Calculated mean nearest-neighbour distance and surface energy of films that contain titanium

For 14 films that contain titanium, mean nearest-neighbour distance and surface energy were calculated with PET-OMat-S, using UPET.

| crystal | crystal structure | film | mean nearest-neighbour distance (Å) | surface energy (J/m²) |
|---|---|---|---|---|
| TiMo(010) | Cmmm | 9.3 Å | 2.6686 | 1.9 |
| TiO2(001) | I4_1/amd | 14.3 Å | 1.9482 | 1.0 |
| TiTa2C3(100) | C2/m | 6.6 Å | 2.1734 | 1.5 |
| Ti2NbN3(001) | Immm | 13.6 Å | 2.0994 | 2.4 |
| HfTiO4(100) | I-4m2 | 7.8 Å | 1.9119 | 0.7 |
| TiCo2MoSi2(010) | Pmc2_1 | 20.6 Å | 2.3650 | 2.7 |
| YTiSi(100) | P4/nmm | 4.0 Å | 2.6522 | 1.4 |
| TiTa3NbC5(010) | Imm2 | 4.4 Å | 2.1507 | 1.5 |
| Ti2RuRe(110) | Heusler | 4.4 Å | 2.5344 | 2.5 |
| TiTaRu2(110) | Heusler | 6.6 Å | 2.6489 | 2.2 |
| TiSi(010) | Cmmm | 12.6 Å | 2.6384 | 1.0 |
| ZrTiSi2(100) | Pmn2_1 | 5.6 Å | 2.5144 | 1.8 |
| TiAl(10-10) | P-3m1 | 5.1 Å | 2.6946 | 1.3 |
| Ti2CN(110) | P4/mmm | 6.4 Å | 2.1002 | 1.3 |

Sorting by the surface energy leaves the mean nearest-neighbour distance without a clear pattern. Of all crystals here, TiCo2MoSi2(010) has the highest surface energy and HfTiO4(100) the lowest.